# Results for crystals of space group P-4m2 that contain oxygen: band gaps

I ran PBE calculations in Quantum ESPRESSO 7.5 for 15 crystals of space group P-4m2 that contain oxygen, and the table gives the resulting band gaps. The geometries used here come from an earlier relaxation with PBEsol. The mean atomic mass requires no calculation beyond the formula itself.

| crystal | mean atomic mass (u) | band gap (eV) |
|---|---|---|
| NiAuO2 | 71.92 | 0.0 |
| Y2Co2S3O3 | 43.99 | 0.0 |
| Zr2HfNbO8 | 48.49 | 0.0 |
| CdCuO2 | 51.99 | 0.0 |
| Bi2TeCl2O | 105.41 | 0.4 |
| NbBiO4 | 60.98 | 0.6 |
| Bi2SeCl2O | 97.31 | 0.8 |
| Bi2SCl2O | 89.49 | 1.2 |
| CaCdO2 | 46.12 | 1.4 |
| YNbO4 | 40.97 | 1.7 |
| HfTi3O8 | 37.51 | 2.1 |
| HfTiO4 | 48.39 | 2.5 |
| Zr3HfO8 | 48.35 | 4.2 |
| ZrHfO4 | 55.62 | 4.3 |
| Hf3GeO8 | 61.34 | 4.5 |

Along Bi2SCl2O 1.2 eV, Bi2SeCl2O 0.8 eV, Bi2TeCl2O 0.4 eV, where a single element moves down its group, each step gives a smaller band gap. I see no clear relation between the mean atomic mass and the band gap in this table. Although the mean atomic mass is almost identical for NbBiO4 (60.98 u) and Hf3GeO8 (61.34 u), the band gap differs markedly: 0.6 eV against 4.5 eV.

Measured band gaps are generally larger than those obtained with PBE.